### Listing of Young's modulus, transverse speed of sound and minimum optical phonon frequency for crystals of space group I-4m2

The Young's modulus, transverse speed of sound and minimum optical phonon frequency of 6 crystals of space group I-4m2 follow, all computed in SevenNet with SevenNet-0.

| crystal | Young's modulus (GPa) | transverse speed of sound (km/s) | min. optical phonon at Γ (cm⁻¹) |
|---|---|---|---|
| ZrHfGe2O8 | 209.87 | 3.57 | 110.21 |
| Al5AsP4 | 87.16 | 3.55 | 82.57 |
| Al2CuPSe2 | 64.86 | 2.48 | 64.88 |
| Si2Ge3Sn | 51.13 | 2.05 | 63.02 |
| SrMnAgAs2 | 38.30 | 1.54 | 48.63 |
| InAgAu2 | 12.94 | 0.57 | 47.96 |

Ranked by transverse speed of sound or by Young's modulus, the crystals line up identically. The crystals ZrHfGe2O8 and Al5AsP4 have nearly the same transverse speed of sound, 3.57 km/s and 3.55 km/s, but clearly different Young's moduli, 209.87 GPa and 87.16 GPa.